## Calculated elastic constant C13, formation energy and elastic constant C11 of crystals of two elements

For this exercise, the elastic constant C13, formation energy and elastic constant C11 of 9 crystals of two elements were calculated with PET-OMAD-S, using UPET, and collected in the table below. The column for mean atomic mass did not come from the calculations. It was worked out from the formula.

```
crystal  structure  C13 (GPa)  formation energy (eV/atom)  mean atomic mass (u)  C11 (GPa)
CaC2        I4/mmm       15.2                      0.0680                    21        110
Al7Ga       P4/mmm       61.9                      0.0057                    32        121
CsN3        P4/mmm       12.1                     -0.2591                    44         26
Cd2Bi     P6_3/mmc       36.5                      0.0973                   145         52
La8Se        P-62m       28.7                     -0.4622                   132         28
Ti2N          R-3m       81.7                     -1.4571                    37        310
Ba3Si2    P4_32_12       22.2                     -0.4081                    94         52
HfBe5       P6/mmm       45.3                     -0.2290                    37        226
LiCu2    CdI2 type       35.6                      0.0167                    45        164
```

The table showed a tendency for the elastic constant C13 to be higher in crystals whose elastic constant C11 was higher. For CaC2 compared with La8Se, the tendency was reversed. The elastic constant C11 was 110 GPa against 28 GPa, while the elastic constant C13 was 15.2 GPa against 28.7 GPa, so CaC2 had the higher elastic constant C11 and still the lower elastic constant C13. The elastic constant C13 was highest for Ti2N and lowest for CsN3, with values of 81.7 GPa and 12.1 GPa.